Crystals that contain hafnium: formation energy, mean nearest-neighbour distance and minimum direct gap

The table below gives calculated formation energy, mean nearest-neighbour distance and minimum direct gap for 11 crystals that contain hafnium, obtained with r2SCAN as implemented in the unnamed code.

```
crystal     structure  formation energy (eV/atom)  mean nearest-neighbour distance (Å)  minimum direct gap (eV)
HfGeS4         I4_1/a                      -0.936                                2.310                      0.9
Hf2SN2       P6_3/mmc                      -2.004                                2.251                      2.3
HfSnPb2O6        C2/m                      -2.180                                2.177                      2.9
Hf3TiO8          Immm                      -3.630                                2.015                      3.0
HfTiSiSnO8      I-4m2                      -2.791                                1.812                      3.2
Zr2HfGeO8        Amm2                      -3.123                                1.955                      3.3
ZrHf2SnO8         R3m                      -3.175                                2.188                      3.6
Zr3HfO8         Pm-3m                      -3.698                                2.196                      3.9
Zr3HfO8          Pmmm                      -3.698                                2.196                      3.9
ZrHf3O8        P4/mmm                      -3.713                                2.192                      4.0
HfO2         I4_1/amd                      -3.768                                2.059                      5.3
```

- Of the crystals listed, HfGeS4 has the smallest minimum direct gap (0.9 eV) and HfO2 the largest (5.3 eV).
- As a rule, though not without exception, a larger minimum direct gap is accompanied by a lower formation energy in this set.
- Zr2HfGeO8 and Hf3TiO8 go against this tendency. The minimum direct gap of Zr2HfGeO8 is larger (3.3 eV compared with 3.0 eV), but its formation energy, at -3.123 eV/atom, is higher than the -3.630 eV/atom of Hf3TiO8.